### Calculated density and longitudinal speed of sound of crystals that contain niobium

The following table contains calculated density and longitudinal speed of sound for 16 crystals that contain niobium. The calculations used PET-OMat-S as implemented in UPET 0.3.1.

<table>
<tr><th>crystal</th><th>structure</th><th>density (g/cm³)</th><th>longitudinal speed of sound (km/s)</th></tr>
<tr><td>TaNb3N4</td><td>Pmm2</td><td>9.668</td><td>8.0</td></tr>
<tr><td>NbCr4N5</td><td>Immm</td><td>6.636</td><td>7.5</td></tr>
<tr><td>HfNb2CrC4</td><td>R3m</td><td>8.754</td><td>7.2</td></tr>
<tr><td>Li8NbO6</td><td>R-3</td><td>3.040</td><td>7.1</td></tr>
<tr><td>TaNbN2</td><td>Pmma</td><td>11.566</td><td>7.0</td></tr>
<tr><td>HfTiNb2N4</td><td>P2/m</td><td>8.942</td><td>7.0</td></tr>
<tr><td>TaNbC2</td><td>P4/mmm</td><td>10.917</td><td>6.9</td></tr>
<tr><td>HfNbWC3</td><td>P3m1</td><td>11.900</td><td>6.6</td></tr>
<tr><td>Zr2Hf2NbN5</td><td>R-3m</td><td>9.941</td><td>6.5</td></tr>
<tr><td>Nb2V3WC3</td><td>R3</td><td>8.368</td><td>6.5</td></tr>
<tr><td>NbGaC2</td><td>P6_3mc</td><td>5.676</td><td>6.2</td></tr>
<tr><td>Nb3Mn3Al2</td><td>R3m</td><td>6.972</td><td>5.5</td></tr>
<tr><td>HfNbSiGe</td><td>P2_1/m</td><td>9.069</td><td>5.2</td></tr>
<tr><td>NbW3</td><td>Cmmm</td><td>16.095</td><td>5.0</td></tr>
<tr><td>TaNbSb2</td><td>Cm</td><td>9.965</td><td>4.6</td></tr>
<tr><td>NbBiSe4</td><td>Cm</td><td>5.900</td><td>1.9</td></tr>
</table>

The density is highest for NbW3, at 16.095 g/cm³, and lowest for Li8NbO6, at 3.040 g/cm³. For these crystals, the density and the longitudinal speed of sound appear unrelated. Among the crystals, the 3 that contain tungsten average 12.121 g/cm³ in density, against 8.234 g/cm³ for the remainder.

Some of the crystals considered exist only on paper, and calculations of this type do not show whether all of them can be produced.